Crystals that contain magnesium: refractive index at 193 nm, band gap and mean nearest-neighbour distance

This record gives calculated refractive index at 193 nm, band gap and mean nearest-neighbour distance for 11 crystals that contain magnesium. The calculations were run in GPAW with PBEsol.

| crystal | structure | refractive index at 193 nm | band gap (eV) | mean nearest-neighbour distance (Å) |
|---|---|---|---|---|
| CaMg2AsN | P4/mmm | 1.4 | 0.00 | 2.34 |
| CaMg2PN | P4/mmm | 1.4 | 0.27 | 2.31 |
| Mg2ZnAs2 | P3m1 | 0.9 | 0.46 | 2.61 |
| Mg2SiSnAs4 | I-4 | 1.2 | 1.03 | 2.46 |
| Mg4ZnHgO6 | P-3m1 | 2.1 | 1.22 | 2.14 |
| Mg5HgSe2S4 | P3m1 | 2.2 | 1.27 | 2.47 |
| Mg2C3 | Pnnm | 1.8 | 1.57 | 1.67 |
| Mg2InAgS4 | I-42m | 2.3 | 1.62 | 2.46 |
| Mg3ZnSe4 | P-43m | 2.3 | 2.09 | 2.50 |
| MgSiO3 | Cmcm | 2.1 | 4.86 | 1.86 |
| MgSiO3 | R-3 | 2.1 | 6.04 | 1.82 |

Averaged over the 3 crystals that contain arsenic, the refractive index at 193 nm was 1.2. For the rest it was 2.0. Crystals with a larger band gap generally had a higher refractive index at 193 nm as well. MgSiO3 (R-3) and Mg2InAgS4 went against this trend. MgSiO3 (R-3) had the larger band gap of the two (6.04 eV against 1.62 eV), yet its refractive index at 193 nm was lower: 2.1 against 2.3.

No conclusion was drawn on whether all listed crystals could be made, since calculations of this kind did not address that, and some were hypothetical.